### The effective electron mass and volume per atom of crystals that contain phosphorus

Calculations with vdW-DF-C09 in SIESTA supplied the effective electron mass and volume per atom for the 12 crystals that contain phosphorus listed here.

```
crystal       structure  electron mass (mₑ)  volume per atom (Å³)
Li2SbPO6            R-3                0.65                  9.06
GaB3PN3              Cm                0.61                 11.11
YAl3P3N              Cm                0.47                 19.68
YAl3P2N2             Cm                0.36                 16.48
Al6AsP5            P3m1                0.35                 21.32
Al5As2P3            R3m                0.33                 21.84
GaBP2              P3m1                0.31                 16.01
PSeS               C2/m                0.20                 21.04
Al3AsPN            Imm2                0.15                 17.47
Ga5As2P3            R3m                0.07                 21.70
Ga7InAs3P5           Cm                0.06                 22.31
InP         zinc blende                0.04                 25.97
```

The spread in volume per atom is bounded by Li2SbPO6, at 9.06 Å³, and InP, at 25.97 Å³. Where the volume per atom is larger, the effective electron mass is generally smaller. The tendency does not hold everywhere. For YAl3P3N, the volume per atom is 19.68 Å³, above the 16.01 Å³ of GaBP2, but the effective electron mass of YAl3P3N, 0.47 mₑ, is larger than that of GaBP2, 0.31 mₑ.